## Data for crystals of three elements: formation energy and net spin moment per atom

The table lists the formation energy and net spin moment per atom of 11 crystals of three elements, calculated with PBE+U in VASP 6.6.1. The mean atomic mass is fixed by the formula and does not depend on the calculations.

```
crystal,formation energy (eV/atom),net moment per atom (μB),mean atomic mass (u)
Gd5Zn2Sn (I4/mcm),-0.365,4.81,129.5
Na3Fe2O4 (Cmcm),-1.594,0.11,27.2
Mg2VO4 (I4_1/amd),-2.811,0.14,23.4
BaMnO3 (R3m),-2.505,0.20,48.1
CaCr2F10 (C2),-3.036,0.00,25.7
K3Mn2O4 (Fddd),-1.773,1.00,32.4
Gd2InGe2 (P4/mbm),-0.692,0.00,114.9
FeAg5O4 (Aea2),-0.548,0.00,65.9
Eu3Al2P4 (C2/c),-1.018,2.33,70.4
Eu3Rh3Sb4 (I-43d),-0.630,0.00,125.2
GdGaSn2 (I-42d),-0.350,0.00,116.1
```

Sorting by net spin moment per atom does not bring the values of formation energy into any recognizable order.